**Calculated elastic constant C13, elastic constant C33 and minimum optical phonon frequency of crystals of space group P6_3/mmc**

11 crystals of space group P6_3/mmc listed. Their elastic constant C13, elastic constant C33 and minimum optical phonon frequency were calculated with PBEsol, run in the unnamed code.

```
crystal  C13 (GPa)  C33 (GPa)  min. optical phonon at Γ (cm⁻¹)
NbPt3          187     449.28                             84.8
Nb2SbC         157     284.25                             85.2
Nb2AlN         143     352.93                             85.7
V2SnC          127     272.08                             76.0
Zr2RuSi        124     209.38                             64.3
Hf2AsP         109     253.05                             83.0
GaInS3          48     143.16                           -128.6
Pb3BPO3         29      44.14                             35.6
LiTaF3          25     226.95                           -123.9
C               18    1334.24                            523.1
Li2AuP          18      92.13                             28.7
```

Where the elastic constant C33 is higher, the minimum optical phonon frequency is mostly higher as well. GaInS3 is an exception with respect to Pb3BPO3. Its elastic constant C33 is higher (143.16 GPa against 44.14 GPa), but its minimum optical phonon frequency is lower (-128.6 cm⁻¹ against 35.6 cm⁻¹).

Minimum optical phonon frequency runs from -128.6 cm⁻¹ for GaInS3 up to 523.1 cm⁻¹ for C. Average minimum optical phonon frequency: 228.1 cm⁻¹ over the 3 crystals that contain carbon, 16.2 cm⁻¹ over all others. Reading the phonon table: negative entries mark imaginary frequencies. Where one appears, the structure is not stable in this form.